Distance to the site's neighbours and substitution energy of tungsten-doped crystals

Here we give the distance to the site's neighbours and substitution energy for 17 tungsten-doped crystals. These are calculated values, obtained with PBEsol in the unnamed plane-wave code.

| crystal | crystal structure | defect | mean distance to neighbours (Å) | substitution energy (eV) |
|---|---|---|---|---|
| Ba2Nb5O9 | P4/mmm | W-doped, cell of 32 atoms | 2.06 | 1.87 |
| CaF2 | fluorite | W-doped, cell of 24 atoms | 2.40 | 11.35 |
| InAs | zinc blende | W-doped, cell of 32 atoms | 2.43 | 3.25 |
| Zr5Al2C3 | R-3m | W-doped, cell of 30 atoms | 2.13 | 0.88 |
| Nb2O5 | Pbam | W-doped, cell of 28 atoms | 1.87 | 2.33 |
| TiPt3 | Cu3Au type | W-doped, cell of 32 atoms | 2.75 | 3.37 |
| Ta3Au | Pm-3n | W-doped, cell of 32 atoms | 2.99 | 0.48 |
| TiTaC2 | R-3m | W-doped, cell of 32 atoms | 2.18 | 1.53 |
| BiVO4 | I4_1/amd | W-doped, cell of 36 atoms | 1.77 | 2.13 |
| Pd | fcc | W-doped, cell of 27 atoms | 2.70 | -1.48 |
| BaTiO3 | P4mm | W-doped, cell of 40 atoms | 1.95 | 3.08 |
| MoN | WC type | W-doped, cell of 36 atoms | 2.14 | 0.35 |
| TiC | rock salt | W-doped, cell of 32 atoms | 2.14 | 0.86 |
| NbMoN2 | P-6m2 | W-doped, cell of 32 atoms | 2.17 | 1.71 |
| MgSe | zinc blende | W-doped, cell of 54 atoms | 2.54 | 6.38 |
| ZrHf5 | P-6m2 | W-doped, cell of 24 atoms | 3.08 | 1.37 |
| TaMo | Cmmm | W-doped, cell of 32 atoms | 2.75 | -0.04 |

The largest distance to the site's neighbours in the table, 3.08 Å, is found for W-doped ZrHf5. At the other end, W-doped BiVO4 has the smallest distance to the site's neighbours, 1.77 Å. Knowing the distance to the site's neighbours of a crystal in this set tells us little about its substitution energy. We treat the defects as neutral, with energies for atoms exchanged with the pure elements.